**Electron affinity, ionisation energy and minimum direct gap of films that contain tellurium**

The table lists the electron affinity, ionisation energy and minimum direct gap of 7 films that contain tellurium, calculated with PBE0@PBE in GPAW. Relaxation of the crystal structures was done first, with PBE.

```
crystal          crystal structure                     film  electron affinity (eV)  ionisation energy (eV)  minimum direct gap (eV)
Cd3Te2Se(11-20)               P3m1                    9.2 Å                     3.6                     6.3                     2.65
Zn3TeSe2(10-10)                  –  10 Å, Te at the surface                     3.2                     5.9                     2.65
MgTe(10-10)                 P6_3mc                   12.0 Å                     3.1                     6.5                     3.38
ZnTe(10-10)               wurtzite                   15.1 Å                     3.1                     6.1                     2.98
MgZnTe2(11-20)                P3m1                    8.9 Å                     2.9                     6.5                     3.63
YTeF(100)                   P4/nmm                    8.1 Å                     2.8                     5.7                     2.85
Zn3TeSeS(11-20)               P3m1                    4.1 Å                     2.6                     6.8                     4.20
```

Of the crystals listed, Zn3TeSeS(11-20) has the highest ionisation energy, at 6.8 eV, and YTeF(100) the lowest, at 5.7 eV. A higher ionisation energy mostly goes with a larger minimum direct gap. Cd3Te2Se(11-20) runs against this: its ionisation energy is higher than that of YTeF(100) (6.3 eV against 5.7 eV), yet its minimum direct gap is smaller (2.65 eV against 2.85 eV).